### Calculated densities of states near the Fermi level for crystals of space group I4/mmm

For 11 crystals of space group I4/mmm, we calculated the densities of states near the Fermi level with PBEsol, using GPAW. The results are collected in the following table. The structures used here come from an earlier relaxation with PBE. Unlike the other columns, the mean atomic mass is simply worked out from the formula.

\begin{tabular}{lrr}
\hline
crystal & DOS within 0.2 eV of the Fermi level (states/eV per atom) & mean atomic mass (u) \\
\hline
Cu2Ru & 0.9 & 76.05 \\
VNi2 & 0.8 & 56.11 \\
HfTi2Si2 & 0.7 & 66.08 \\
In & 0.5 & 114.82 \\
Nb4N3 & 0.4 & 59.09 \\
CoNi2Ge6 & 0.4 & 68.01 \\
Sc2BC2 & 0.4 & 24.95 \\
TaNb2C3 & 0.3 & 67.13 \\
LaCu2Si2 & 0.3 & 64.43 \\
Hf3BC2 & 0.3 & 95.05 \\
LiAu2P2 & 0.2 & 92.57 \\
\hline
\end{tabular}

There is no clear connection between the mean atomic mass and the density of states near the Fermi level of these crystals. Of all crystals here, LiAu2P2 comes out with the lowest density of states near the Fermi level, 0.2 states/eV per atom. At the other end is Cu2Ru, with 0.9 states/eV per atom. Compare HfTi2Si2 and TaNb2C3: with a mean atomic mass of 66.08 u and 67.13 u, they are very close, yet the density of states near the Fermi level is 0.7 states/eV per atom for one and 0.3 states/eV per atom for the other.